The table lists effective hole mass, effective electron mass and minimum direct gap for 8 crystals of four elements. All values were calculated with PBE+rVV10L in VASP 6.6.1. Before these calculations, the structures had been relaxed with PBEsol.

| crystal | hole mass (mₑ) | electron mass (mₑ) | minimum direct gap (eV) |
|---|---|---|---|
| ZnCd5Se3S3 (P3m1) | 0.276 | 0.087 | 0.6 |
| BeCd5Se3S3 (P3m1) | 0.306 | 0.107 | 0.6 |
| Zn2GaCuS4 (I-42m) | 0.426 | 0.159 | 1.3 |
| MgInS2I (P2/m) | 0.489 | 0.183 | 1.4 |
| HfCd2GeO6 (R3) | 2.240 | 0.278 | 2.2 |
| In2SiGeO7 (Cm) | 1.978 | 0.294 | 2.6 |
| ScGa2InO6 (P-3m1) | 2.286 | 0.298 | 2.4 |
| Sr3ScNbO7 (I4mm) | 1.570 | 0.425 | 0.6 |

The 3 crystals that contain indium have a mean minimum direct gap of 2.1 eV. The others average 1.1 eV. Crystals with a larger minimum direct gap mostly have a larger effective hole mass as well. Zn2GaCuS4 and Sr3ScNbO7 go against the tendency. The minimum direct gap is larger for Zn2GaCuS4, at 1.3 eV against 0.6 eV. Its effective hole mass is still smaller, at 0.426 mₑ against 1.570 mₑ.